## Computed minimum direct gap and effective hole mass of crystals that contain cadmium

I ran TASK calculations in GPAW 26.7.0 for 15 crystals that contain cadmium, and the table gives the minimum direct gap and effective hole mass that came out of them. All structures come from an earlier relaxation with PBEsol. Unlike the other columns, the mean atomic mass follows from the formula alone.

\begin{tabular}{lrrrr}
\hline
crystal & structure & mean atomic mass (u) & minimum direct gap (eV) & hole mass (mₑ) \\
\hline
CdCO3 & R-3c & 34.48 & 5.7 & 1.480 \\
ZnCdSn2O6 & R3 & 51.12 & 2.9 & 2.595 \\
Ga2CdS4 & I-4 & 54.30 & 3.8 & 0.574 \\
BeCd2SeS2 & Imm2 & 62.82 & 3.1 & 0.439 \\
ZnCd2SeS2 & Imm2 & 72.22 & 2.6 & 0.403 \\
CdS & wurtzite & 72.23 & 2.7 & 0.479 \\
Cd6SeS5 & P3m1 & 76.14 & 2.2 & 0.533 \\
KLiCdTe2 & I-4m2 & 82.73 & 2.8 & 0.534 \\
Zn2Cd2TeSe3 & P3m1 & 90.01 & 1.9 & 0.346 \\
Cd2HgSeS2 & Imm2 & 94.75 & 1.5 & 0.341 \\
ZnBeCdTe3 & P3m1 & 94.93 & 2.5 & 0.338 \\
Cd4TeSe2S & P3m1 & 95.91 & 1.4 & 0.383 \\
Cd2Hg2SeS3 & P3m1 & 100.14 & 0.9 & 0.305 \\
Cd2HgTe2Se & I-4m2 & 126.60 & 1.1 & 0.200 \\
CdHg2Te2S & Imm2 & 133.47 & 0.5 & 0.126 \\
\hline
\end{tabular}

Crystals with a higher mean atomic mass mostly have a smaller effective hole mass. The tendency does not hold for KLiCdTe2 and BeCd2SeS2. The mean atomic mass of KLiCdTe2 is 82.73 u and that of BeCd2SeS2 is 62.82 u, but the effective hole mass of KLiCdTe2, 0.534 mₑ, is larger than the 0.439 mₑ of BeCd2SeS2. Comparing Cd6SeS5 with ZnCd2SeS2 gives another exception. With 76.14 u against 72.22 u, the mean atomic mass of Cd6SeS5 is higher, whereas its effective hole mass is larger: 0.533 mₑ against 0.403 mₑ. Of all the crystals here, ZnCdSn2O6 has the largest effective hole mass (2.595 mₑ), while CdHg2Te2S has the smallest (0.126 mₑ).